Point defects in crystals that contain nitrogen: maximum shift of a host atom and defect formation energy

For 11 point defects in crystals that contain nitrogen I calculated the maximum shift of a host atom and defect formation energy with SevenNet-l3i5, using SevenNet, and collected the results below.

```
crystal   crystal structure                                     defect  max. shift of a host atom (Å)  defect formation energy (eV)
AlGaAsN                P3m1        Al-on-Ga antisite, cell of 36 atoms                          0.028                         −0.73
HfMoN2                P-6m2                N vacancy, cell of 35 atoms                          0.114                          2.27
VWN2               P6_3/mmc           B interstitial, cell of 33 atoms                          0.137                          2.59
Si3Ge3N8                P-6           H interstitial, cell of 29 atoms                          0.153                          0.55
YScInN3                P3m1          Li interstitial, cell of 25 atoms                          0.256                          2.08
InN               rock salt          Co interstitial, cell of 33 atoms                          0.290                          2.66
AlGa2PN2                 Cm  N vacancy (site 4 of 4), cell of 23 atoms                          0.368                          2.04
Al2PN                   R3m                N vacancy, cell of 27 atoms                          0.420                          3.13
GaAl3N4               Pm-3m           N interstitial, cell of 33 atoms                          0.628                          2.99
TaWMo2N4               P3m1           C interstitial, cell of 33 atoms                          0.750                          3.03
HfN               rock salt           C interstitial, cell of 33 atoms                          1.433                          3.08
```

Of all the crystals here, the Al-on-Ga antisite in AlGaAsN has the lowest defect formation energy, −0.73 eV, and the N vacancy in Al2PN the highest, 3.13 eV. Crystals with a larger maximum shift of a host atom mostly have a higher defect formation energy as well, though not in every case. Compare the N vacancy in AlGa2PN2 and the B interstitial in VWN2: the N vacancy in AlGa2PN2 has a maximum shift of a host atom of 0.368 Å and the B interstitial in VWN2 one of 0.137 Å, so the N vacancy in AlGa2PN2 has the larger maximum shift of a host atom. Its defect formation energy is lower, though: 2.04 eV for the N vacancy in AlGa2PN2, 2.59 eV for the B interstitial in VWN2. The same thing happens with the H interstitial in Si3Ge3N8 and the N vacancy in HfMoN2. With 0.153 Å, the H interstitial in Si3Ge3N8 has the larger maximum shift of a host atom (against 0.114 Å for the N vacancy in HfMoN2), but its defect formation energy is lower: 0.55 eV against 2.27 eV.

All defects here are neutral. Their energies are for atoms exchanged with the pure elements.